Films with (0001) faces: mean nearest-neighbour distance and surface energy

The table lists the mean nearest-neighbour distance and surface energy of 7 films with (0001) faces, which we calculate with EAM in LAMMPS 22 Jul 2025.

\begin{tabular}{lrrrr}
\hline
crystal & crystal structure & film & mean nearest-neighbour distance (Å) & surface energy (J/m²) \\
\hline
Mg(0001) & hcp & 12.8 Å & 3.1486 & 0.36 \\
ZrTi3(0001) & P6\_3/mmc & 4.7 Å & 2.9287 & 1.38 \\
Ti(0001) & hcp & 18.6 Å & 2.9190 & 1.28 \\
Pd2Pt7(0001) & P-31m & 20.3 Å & 2.7325 & 2.42 \\
WMo2(0001) & CdI2 type & 10.9 Å & 2.6783 & 2.89 \\
Ru(0001) & hcp & 8.6 Å & 2.6596 & 3.03 \\
WMo3(0001) & R-3m & 4.5 Å & 2.6126 & 2.94 \\
\hline
\end{tabular}

Where the mean nearest-neighbour distance is larger, the surface energy is usually lower. ZrTi3(0001) and Ti(0001) run against this tendency: ZrTi3(0001) has the larger mean nearest-neighbour distance of the two (2.9287 Å against 2.9190 Å), yet its surface energy, 1.38 J/m², is higher than that of Ti(0001), 1.28 J/m². At 3.03 J/m², the surface energy of Ru(0001) exceeds that of every other crystal here, and at 0.36 J/m², the surface energy of Mg(0001) falls below all the rest.